I computed the band gap, electron affinity and ionisation energy for 11 sheets that contain selenium with LAK, using VASP, and collect the results in the following table. I took the crystal structures from earlier relaxations with rev-vdW-DF2.

```
crystal,form,band gap (eV),electron affinity (eV),ionisation energy (eV)
CdPSe3,2 layers,2.1,4.02,6.08
WSe2,single layer,1.8,3.39,5.21
PdSeO3,2 layers,1.5,3.99,5.46
GeSe,single layer,1.4,3.08,4.45
Ge2SeS,3 layers,1.3,3.44,4.78
SnSe,single layer,1.3,2.96,4.29
PtSn3Se8,2 layers,1.3,4.81,6.08
Sn2SeS,2 layers,1.1,3.20,4.34
B2SeC,2 layers,0.9,3.13,4.00
Ge4TeSe3,2 layers,0.8,3.41,4.20
ZrSe2,4 layers,0.8,5.17,5.94
```

In most cases, the crystal with the larger electron affinity also has the higher ionisation energy. One counterexample is Ge4TeSe3 compared with GeSe. Its electron affinity is larger (3.41 eV versus 3.08 eV), while its ionisation energy is lower (4.20 eV versus 4.45 eV). Comparing B2SeC with SnSe gives another exception: although B2SeC has the larger electron affinity, 3.13 eV against 2.96 eV, its ionisation energy (4.00 eV) is lower than that of SnSe (4.29 eV). In this table ZrSe2 has the largest electron affinity, 5.17 eV, and SnSe the smallest, 2.96 eV.